We start with 12 crystals that contain lithium. Their formation energies were calculated with SevenNet-l3i5 in SevenNet, and the table shows the results. Unlike the other columns, the mean atomic mass needs no calculation of this kind, since it is fixed by the formula.

```
crystal,formation energy (eV/atom),mean atomic mass (u)
LiZnB2 (P-6m2),0.074,23
Cs2LiAlH6 (Fm-3m),-0.181,31
Li3In (Fm-3m),-0.259,34
LiBeAs (P4/nmm),-0.503,30
LiNbH3O (P-1),-0.631,20
Na2LiS3 (Amm2),-0.862,25
Li16Ta2N8O (R-3),-0.950,22
LiCuO (Cmcm),-1.103,29
Li2AuCl3 (P-3m1),-1.137,53
LiSbO2 (C2/c),-1.269,40
BaLiScTeO6 (F-43m),-1.880,41
Li2TiO3 (C2/m),-2.415,18
```

There is no obvious tendency connecting formation energy and mean atomic mass in this table, so one cannot be used to guess the other. LiZnB2 stands out with the highest formation energy in the table (0.074 eV/atom), while the lowest formation energy belongs to Li2TiO3 (-2.415 eV/atom).